**Minimum direct gaps of crystals that contain tantalum**

I calculated the minimum direct gaps of 10 crystals that contain tantalum with revPBE in FLEUR MaX-R8.1, and the results are in the table below. Before these calculations, the structures had been relaxed with PBE. The mean atomic mass column does not come from the calculations but from the chemical formula.

| crystal | structure | mean atomic mass (u) | minimum direct gap (eV) |
|---|---|---|---|
| Ba2LaTaO6 | R-3 | 69.05 | 3.81 |
| ScTaO4 | P-4m2 | 48.32 | 2.97 |
| YTaO4 | P-4m2 | 55.64 | 2.88 |
| ScTaPb2O6 | Fm-3m | 73.63 | 2.66 |
| Li2TaNbO6 | P4/m | 38.37 | 2.43 |
| Sr2TaAlO6 | P4/mmm | 47.92 | 1.78 |
| TaAlPb2O6 | P4/mmm | 71.83 | 1.63 |
| TaNbAg2O6 | P4/m | 58.56 | 1.39 |
| TaAlSn2O6 | P4/mmm | 54.13 | 1.31 |
| TaPb2BiO6 | Fm-3m | 90.03 | 1.10 |

The minimum direct gap ranges from 1.10 eV for TaPb2BiO6 to 3.81 eV for Ba2LaTaO6. I don't see a clear connection between the mean atomic mass and the minimum direct gap in these results. For the 3 crystals that contain aluminium, the average minimum direct gap is 1.57 eV. For all the others it is 2.46 eV. The mean atomic mass is almost the same for ScTaO4 and Sr2TaAlO6, 48.32 u and 47.92 u, while the minimum direct gap differs clearly, 2.97 eV against 1.78 eV. Some of these crystals exist only on paper, and calculations like these don't show which of them can actually be made.